We used UPET 0.3.1 with PET-OMAD-S to calculate the volume per atom, density and bulk modulus of 18 crystals that contain yttrium, and the table summarizes what came out. The mean atomic mass listed in the table is taken from the formula rather than from the calculations.

```
crystal             mean atomic mass (u)  volume per atom (Å³)  density (g/cm³)  bulk modulus (GPa)
LuYPt2Sb2 (P-4m2)                  149.6                 22.85            10.87                 103
YScNi2Bi2 (P-4m2)                  111.5                 20.69             8.95                  88
YPb3S4 (Pm-3m)                     104.8                 24.39             7.14                  62
KYAg10 (P6/mmm)                    100.6                 20.20             8.27                  79
YSe (rock salt)                     83.9                 23.02             6.05                  77
Ba2YTaO6 (Fm-3m)                    64.1                 14.92             7.13                 143
YMg (CsCl type)                     56.6                 26.53             3.54                  41
YScInN3 (Cmcm)                      48.5                 12.74             6.32                 167
Y2HfB6 (R-3m)                       46.8                 11.06             7.03                 180
Y6AlGaN8 (C2/m)                     46.4                 12.89             5.98                 173
Y2Sc2InN5 (I4/mmm)                  45.3                 12.78             5.88                 175
Y4AlGaN6 (P-3m1)                    44.7                 12.43             5.97                 177
RbYAl8 (C2/m)                       39.0                 21.34             3.04                  56
LaYV2O8 (I-4m2)                     38.1                 14.23             4.45                 114
YSc2Al2InN6 (P1)                    36.0                 13.35             4.48                 146
YVO4 (I4_1/amd)                     34.0                 13.13             4.30                 133
YSc2AlN4 (Cmme)                     32.7                 11.42             4.76                 193
Y2C3N6 (C2/m)                       27.1                 12.50             3.60                 105
```

The bulk modulus and the volume per atom broadly move in opposite directions: a higher bulk modulus usually comes with a smaller volume per atom. A counterexample is YSc2Al2InN6, whose bulk modulus (146 GPa) is higher than that of Y2C3N6 (105 GPa) but whose volume per atom (13.35 Å³) is larger than the value for Y2C3N6 (12.50 Å³). LuYPt2Sb2 likewise breaks the pattern when set beside KYAg10. With 103 GPa, its bulk modulus is higher than the 79 GPa of KYAg10, but its volume per atom (22.85 Å³) is larger than that of KYAg10 (20.20 Å³). Averaged over the 7 crystals that contain nitrogen, the bulk modulus is 162 GPa, whereas the remaining crystals average 98 GPa.